For 12 crystals of three elements, effective hole mass and band gap were computed at the PBE+D3 level using CP2K and are summarized in the table. Geometries were taken from a preceding PBEsol relaxation. The mean atomic mass column is obtained from composition alone, not from the calculations.

| crystal | structure | mean atomic mass (u) | hole mass (mₑ) | band gap (eV) |
|---|---|---|---|---|
| ZnCd2Te3 | Cm | 112.2 | 0.2 | 0.909 |
| Ca4As2O | I4/mmm | 46.6 | 0.3 | 1.213 |
| SnSiO4 | C222_1 | 35.1 | 3.3 | 3.084 |
| AlGa4As5 | Imm2 | 68.0 | 0.1 | 0.626 |
| GaInO3 | R3c | 46.5 | 1.5 | 1.738 |
| Al2GaN3 | Cmc2_1 | 27.6 | 0.7 | 3.420 |
| Si4GeC5 | P3m1 | 24.5 | 0.6 | 1.458 |
| Al3As2P | Cc | 43.6 | 0.3 | 1.483 |
| SrClF | P4/nmm | 47.4 | 1.5 | 5.967 |
| SrCa3O4 | C2/m | 34.0 | 0.8 | 3.493 |
| AlGa2N3 | Cmc2_1 | 34.7 | 0.6 | 2.692 |
| MgZn4O5 | Cm | 36.6 | 0.6 | 1.082 |

Among the listed crystals, effective hole mass is largest for SnSiO4 (3.3 mₑ) and smallest for AlGa4As5 (0.1 mₑ). Crystals with a larger band gap tend to have a larger effective hole mass. Al2GaN3 deviates from this trend: its band gap (3.420 eV) exceeds that of GaInO3 (1.738 eV), yet its effective hole mass (0.7 mₑ) is smaller than that of GaInO3 (1.5 mₑ). Averaged over the 3 crystals that contain arsenic, the effective hole mass is 0.2 mₑ. The other crystals average 1.1 mₑ.